# Computed mean nearest-neighbour distance and density across crystals that contain chromium

Using PET-OMAD-S in UPET, the mean nearest-neighbour distance and density were calculated for 9 crystals that contain chromium, and the results are tabulated below. Mean atomic masses are taken from the formulae, not from the calculations.

| crystal | structure | mean nearest-neighbour distance (Å) | mean atomic mass (u) | density (g/cm³) |
|---|---|---|---|---|
| NbCrN | P4/nmm | 2.051 | 53 | 8.040 |
| Cr2B | I4/mcm | 2.155 | 38 | 6.965 |
| TaCr5N6 | P-6m2 | 2.029 | 44 | 8.678 |
| MgCr6Al2GaAs3 | P-6m2 | 2.531 | 53 | 6.389 |
| CrWO6 | P4/mbm | 1.836 | 41 | 5.652 |
| Cr3Sn | Pm-3n | 2.434 | 69 | 8.624 |
| NbCr2 | cubic Laves | 2.570 | 66 | 8.058 |
| CrW3 | Fm-3m | 2.673 | 151 | 17.038 |
| Cr3GaN | Pm-3m | 2.045 | 48 | 7.391 |

As a tendency, a higher mean atomic mass goes with a larger mean nearest-neighbour distance. Compare TaCr5N6 with Cr2B: the mean atomic mass is 44 u against 38 u, so higher for TaCr5N6, while the mean nearest-neighbour distance of TaCr5N6 is smaller, 2.029 Å against 2.155 Å. The largest mean nearest-neighbour distance belongs to CrW3 and the smallest mean nearest-neighbour distance to CrWO6.